Results for crystals that contain bismuth: densities of states near the Fermi level

Listed below are 13 crystals that contain bismuth together with their densities of states near the Fermi level, as calculated with r2SCAN+rVV10 using VASP. The structures were taken from an earlier relaxation with r2SCAN. The mean atomic mass in the table is not a calculated result but follows directly from the chemical formula. The calculations say nothing about whether these crystals can all be made. Some of them exist only on paper.

```
crystal        structure  DOS within 0.2 eV of the Fermi level (states/eV per atom)  mean atomic mass (u)
In4BiSbP2             Cm                                                      0.055                   106
ScBi2S4I          P4/mmm                                                      0.106                    90
Bi2Sb2Te3Se3          Pm                                                      0.146                   128
Ag4Bi               Ccce                                                      0.301                   128
FeRuBi2O6           C2/m                                                      0.304                    67
InCu2Pd2SnBi2       P3m1                                                      0.341                   124
KRu2BiO6          P4/mmm                                                      0.441                    55
Cu3Sn2Bi3           P4mm                                                      0.457                   132
In2Ni3Bi2           C2/m                                                      0.475                   118
AuHg2Bi            F-43m                                                      0.519                   202
Ca4InBi             P4mm                                                      0.666                    81
Ca4SnBi             P4mm                                                      0.682                    81
BaRh2Bi2          I4/mmm                                                      0.950                   152
```

Here the density of states near the Fermi level varies without clear regard to the mean atomic mass. The highest density of states near the Fermi level in the table belongs to BaRh2Bi2 (0.950 states/eV per atom), the lowest to In4BiSbP2 (0.055 states/eV per atom).